**Computed lattice parameter a, density and band gap of crystals of space group P-3m1 that contain sulfur**

For 8 crystals of space group P-3m1 that contain sulfur I ran PBEsol calculations in ABINIT 10.8.3. The table gives the resulting lattice parameter a, density and band gap. I took the mean atomic mass from the formula, not from the calculations.

| crystal | a (Å) | density (g/cm³) | band gap (eV) | mean atomic mass (u) |
|---|---|---|---|---|
| La2SO2 | 4.014 | 5.9 | 3.0 | 68.4 |
| Lu2SO2 | 3.673 | 9.2 | 2.9 | 82.8 |
| LiGaS2 | 3.516 | 3.6 | 1.4 | 35.2 |
| BaAg2S2 | 4.314 | 6.0 | 0.8 | 83.4 |
| CdPb2SeS2 | 4.103 | 7.6 | 0.5 | 111.7 |
| MgPb2SeS2 | 4.039 | 6.8 | 0.2 | 97.0 |
| Zr2HfS6 | 4.686 | 5.6 | 0.0 | 61.5 |
| SnPb2SeS2 | 4.184 | 7.2 | 0.0 | 112.7 |

Of all entries, Zr2HfS6 has the largest lattice parameter a (4.686 Å) and LiGaS2 the smallest (3.516 Å). A larger band gap tends to go with a smaller lattice parameter a, though not in every case. Compare La2SO2 and LiGaS2. The band gap of La2SO2 is larger (3.0 eV against 1.4 eV), but its lattice parameter a, 4.014 Å, is larger than that of LiGaS2, 3.516 Å. I see one more departure in BaAg2S2 and MgPb2SeS2. Although BaAg2S2 has the larger band gap at 0.8 eV (MgPb2SeS2: 0.2 eV), the lattice parameter a of BaAg2S2 is larger, at 4.314 Å compared with 4.039 Å for MgPb2SeS2.